Calculated change in volume per atom and distance to the site's neighbours for point defects in crystals that contain molybdenum

Here are calculated values for 15 point defects in crystals that contain molybdenum, covering change in volume per atom and distance to the site's neighbours, obtained with PBEsol using VASP.

\begin{tabular}{lrrrr}
\hline
crystal & crystal structure & defect & change in volume (\%) & mean distance to neighbours (Å) \\
\hline
TaWMo2Si8 & Pmmm & 12.5\% In & 5.56 & 2.771 \\
TaNbAl12Mo2 & Pmmm & V-doped, cell of 32 atoms & -0.35 & 2.758 \\
WMo3 & Cmmm & 8.33\% Ta & 0.64 & 2.732 \\
Mo & bcc & 12.5\% W & 0.29 & 2.714 \\
KMo3S3 & P6\_3/m & Nb-doped, cell of 28 atoms & 0.45 & 2.647 \\
Re2MoSe4 & P1 & Ru-doped, cell of 28 atoms & -0.38 & 2.598 \\
Nb3MoN4 & Pmm2 & 16.7\% Sb & 3.89 & 2.383 \\
WMo3C4 & P-6m2 & P-doped, cell of 24 atoms & 3.25 & 2.296 \\
TaMoC2 & P-6m2 & 11.1\% Nb & -0.01 & 2.262 \\
WMoN2 & P6\_3/mmc & 6.25\% O & 0.43 & 2.231 \\
Ti4V3MoN4 & Pmm2 & 25\% S & 10.51 & 2.180 \\
TaMoN & P4/nmm & V-doped, cell of 24 atoms & -1.18 & 2.158 \\
WMoO6 & Cmcm & Ta-doped, cell of 32 atoms & 0.74 & 1.937 \\
W3MoO12 & P4mm & Ta-doped, cell of 32 atoms & 0.82 & 1.926 \\
MoPO5 & P4/n & 10\% N & 2.63 & 1.665 \\
\hline
\end{tabular}

Of all the entries, TaWMo2Si8 with 12.5% In shows the largest distance to the site's neighbours (2.771 Å) and MoPO5 with 10% N the smallest (1.665 Å). Sorting by change in volume per atom tells little about the distance to the site's neighbours here, as the two do not appear to be related. The mean distance to the site's neighbours is 1.843 Å over the 3 crystals that contain oxygen and 2.478 Å over the others.